This table gives calculated values of the formation energy, density and mean nearest-neighbour distance for 19 crystals that contain molybdenum, obtained with r2SCAN+SOC in the unnamed plane-wave code.

```
crystal	formation energy (eV/atom)	density (g/cm³)	mean nearest-neighbour distance (Å)
MoSiC2 (P3m1)	0.2145	5.3	1.9302
Mo3N (P6_322)	-0.2063	9.5	2.0784
Ti3MoN4 (Pmmm)	-1.5232	6.4	2.1072
RuMo3N4 (P-6m2)	-0.1416	9.2	2.1126
W2MoN3 (I4/mmm)	-0.1070	13.6	2.1217
WMo3N4 (P-6m2)	-0.3478	10.8	2.1597
ZrMo2CN2 (P3m1)	-0.5911	8.2	2.1717
Nb3MoN4 (Pmm2)	-1.0522	8.5	2.1890
Nb5MoN6 (P-6m2)	-1.1222	8.5	2.1948
NbMoN2 (P6_3/mmc)	-0.8872	8.6	2.1996
MoP2 (C2/m)	-0.5230	6.0	2.3914
V3MoSi2 (Fmm2)	-0.4383	6.3	2.4675
AlWMo2 (P4_2/mmc)	-0.1913	11.0	2.5459
V6Mo (R-3)	-0.0436	7.0	2.5467
ZrTa2MoSi2 (Fmm2)	-0.5603	10.2	2.6111
VAlMoGe3 (Cm)	-0.1246	7.3	2.6413
VMoGe4 (Cmme)	-0.0911	8.2	2.6530
VMo2 (I4/mmm)	-0.1326	9.1	2.6707
TiTaMo2 (Heusler)	-0.1108	10.8	2.7602
```

In this set of crystals, mean nearest-neighbour distance and density appear to be unrelated. Of the crystals in the table, 3 contain tungsten. Their mean density is 11.8 g/cm³, against 8.1 g/cm³ for the remaining crystals.